The following table holds calculated volume per atom and density for 9 crystals of space group I4/mmm. The calculations used LDA and were run in VASP. The mean atomic mass is not a result of the calculations but follows directly from the formula.

| crystal | volume per atom (Å³) | mean atomic mass (u) | density (g/cm³) |
|---|---|---|---|
| HfH3 | 6.65 | 45.38 | 11.3 |
| NbH | 9.66 | 46.96 | 8.1 |
| Li5Os3 | 11.99 | 75.67 | 10.5 |
| MoGe2 | 14.60 | 80.40 | 9.1 |
| TiAl3 | 15.16 | 32.20 | 3.5 |
| SiO2 | 17.16 | 20.03 | 1.9 |
| TlCu2S2 | 17.61 | 79.12 | 7.5 |
| SrAl4 | 21.16 | 39.11 | 3.1 |
| Na | 33.26 | 22.99 | 1.1 |

Of the crystals in the table, Na has the largest volume per atom, 33.26 Å³, and HfH3 the smallest volume per atom, 6.65 Å³. As a tendency, the volume per atom is smaller in those crystals whose density is higher. Compare Li5Os3 and NbH: the first has the higher density, 10.5 g/cm³ against 8.1 g/cm³, but its volume per atom is larger, 11.99 Å³ against 9.66 Å³. The higher density of Li5Os3 despite its larger volume per atom follows from its mean atomic mass, 75.67 u, compared with 46.96 u for NbH.